Comparison of crystals of two elements by calculated minimum direct gaps

The table reports minimum direct gaps for 11 crystals of two elements. These values were not measured but calculated, with PBEsol0 in VASP. The calculations were carried out on structures that had already been relaxed with PBE. The mean atomic mass is not a result of the calculations but follows directly from the chemical formula.

```
crystal,structure,minimum direct gap (eV),mean atomic mass (u)
SrTe2,Pa-3,3.20,114.27
CaTe2,Pa-3,3.26,98.43
BeTe2,Pa-3,1.10,88.07
HfO2,fluorite,5.98,70.16
SnF2,P4_12_12,5.61,52.24
Si7Ge,P-43m,1.54,33.65
TiO2,fluorite,3.86,26.62
TiO2,I4_1/amd,4.52,26.62
TiO2,Pbcn,4.87,26.62
AlN,wurtzite,6.09,20.49
SiO2,rutile,7.93,20.03
```

In most cases, the mean atomic mass is lower where the minimum direct gap is larger. An exception to this tendency is provided by HfO2 and TiO2 (fluorite): HfO2 has the larger minimum direct gap of the two (5.98 eV against 3.86 eV), yet its mean atomic mass (70.16 u) is higher than that of TiO2 (fluorite) (26.62 u). A further exception is given by SrTe2 and BeTe2: SrTe2 has the larger minimum direct gap (3.20 eV against 1.10 eV), yet its mean atomic mass of 114.27 u is higher than that of BeTe2 (88.07 u). The 3 crystals that contain tellurium have a mean minimum direct gap of 2.52 eV, compared with 5.05 eV for the remaining crystals. Values of the minimum direct gap range from 1.10 eV for BeTe2 to 7.93 eV for SiO2. Nearly matching minimum direct gaps (5.98 eV and 6.09 eV) are found for HfO2 and AlN, yet their mean atomic masses of 70.16 u and 20.49 u are clearly distinct.